For 11 crystals that contain antimony, the density of states near the Fermi level, formation energy and mean nearest-neighbour distance were calculated with LAK using VASP, and the table gives the results.

| crystal | DOS within 0.2 eV of the Fermi level (states/eV per atom) | formation energy (eV/atom) | mean nearest-neighbour distance (Å) |
|---|---|---|---|
| WSb2 (Pnnm) | 0.7 | 0.518 | 2.79 |
| PtSb (zinc blende) | 0.7 | −0.357 | 2.62 |
| InAuSb2 (P3m1) | 0.6 | −0.066 | 2.78 |
| PdSb (rock salt) | 0.5 | −0.138 | 2.83 |
| GeSb2S4 (R-3m) | 0.4 | −0.014 | 2.54 |
| Ta5NbSb2 (P-4m2) | 0.3 | −0.165 | 2.75 |
| SbO2 (rutile) | 0.3 | −1.353 | 2.14 |
| Al3SbPN (P3m1) | 0.2 | −0.306 | 2.20 |
| Al3SbN2 (P3m1) | 0.2 | −0.797 | 2.04 |
| Ga3SbPN (P3m1) | 0.1 | −0.095 | 2.24 |
| InBSb2 (R3m) | 0.1 | 0.345 | 2.48 |

The density of states near the Fermi level and the mean nearest-neighbour distance mostly rise together across the table. The tendency fails for SbO2 and InBSb2. Although SbO2 has the higher density of states near the Fermi level, 0.3 states/eV per atom against 0.1 states/eV per atom, its mean nearest-neighbour distance of 2.14 Å is smaller than the 2.48 Å of InBSb2. The mean nearest-neighbour distance ranges from 2.04 Å for Al3SbN2 to 2.83 Å for PdSb.